For this report I calculated the band gap and effective electron mass of 8 crystals of two elements, using PBEsol in FLEUR MaX-R8.1, and the results are gathered in the table below. All structures had first been relaxed with PBE, and these relaxed structures were then used for the calculations. The mean atomic mass was not calculated but simply worked out from each formula.

| crystal | mean atomic mass (u) | band gap (eV) | electron mass (mₑ) |
|---|---|---|---|
| HfO2 (I4_1/amd) | 70 | 4.3 | 0.601 |
| BN (wurtzite) | 12 | 5.0 | 0.412 |
| BP (wurtzite) | 21 | 0.9 | 0.344 |
| GaP (wurtzite) | 50 | 1.2 | 0.173 |
| FeS2 (Pnnm) | 40 | 0.8 | 1.458 |
| GeO2 (rutile) | 35 | 1.2 | 0.205 |
| Y2O3 (R-3c) | 45 | 4.4 | 0.476 |
| NaS (P6_3/mmc) | 28 | 1.1 | 0.444 |

Knowing the effective electron mass of a crystal in this table does not say much about its mean atomic mass. FeS2 comes out with the largest effective electron mass in the table, 1.458 mₑ, whilst GaP has the smallest effective electron mass, 0.173 mₑ.